The electron affinity and minimum direct gap in this table came from PBE0@PBE calculations run in GPAW 26.7.0, one for each of the 8 films that contain sulfur. All the crystal structures had been relaxed beforehand with PBEsol, and those were the structures the calculations used.

```json
[
  {"crystal": "In2S3(0001)", "crystal structure": "R-3c", "film": "11.7 Å", "electron affinity (eV)": 5.39, "minimum direct gap (eV)": 2.39},
  {"crystal": "GaInTeS(100)", "crystal structure": "Pmn2_1", "film": "4.1 Å", "electron affinity (eV)": 4.33, "minimum direct gap (eV)": 2.02},
  {"crystal": "Cd2As2SO6(110)", "crystal structure": "–", "film": "11 Å, S at the surface", "electron affinity (eV)": 4.17, "minimum direct gap (eV)": 4.00},
  {"crystal": "Pb4TeSe2S(100)", "crystal structure": "C2/m", "film": "14.2 Å", "electron affinity (eV)": 3.81, "minimum direct gap (eV)": 2.11},
  {"crystal": "CdPbS2(10-10)", "crystal structure": "R-3m", "film": "5.8 Å", "electron affinity (eV)": 3.32, "minimum direct gap (eV)": 2.59},
  {"crystal": "LiGaS2(010)", "crystal structure": "Pna2_1", "film": "11.8 Å", "electron affinity (eV)": 2.72, "minimum direct gap (eV)": 4.80},
  {"crystal": "ZrS2(010)", "crystal structure": "P2_1/c", "film": "6.3 Å", "electron affinity (eV)": 2.71, "minimum direct gap (eV)": 2.75},
  {"crystal": "MgZn2SeS2(11-20)", "crystal structure": "P3m1", "film": "3.9 Å", "electron affinity (eV)": 2.65, "minimum direct gap (eV)": 4.62}
]
```

On the whole, electron affinity and minimum direct gap pulled in opposite directions here. Where the electron affinity was larger, the minimum direct gap was mostly smaller. One exception was Cd2As2SO6(110) against CdPbS2(10-10). Cd2As2SO6(110) had the larger electron affinity (4.17 eV against 3.32 eV), yet its minimum direct gap was larger, 4.00 eV against 2.59 eV. LiGaS2(010) stood out with the largest minimum direct gap of the set, 4.80 eV, and GaInTeS(100) with the smallest minimum direct gap, 2.02 eV.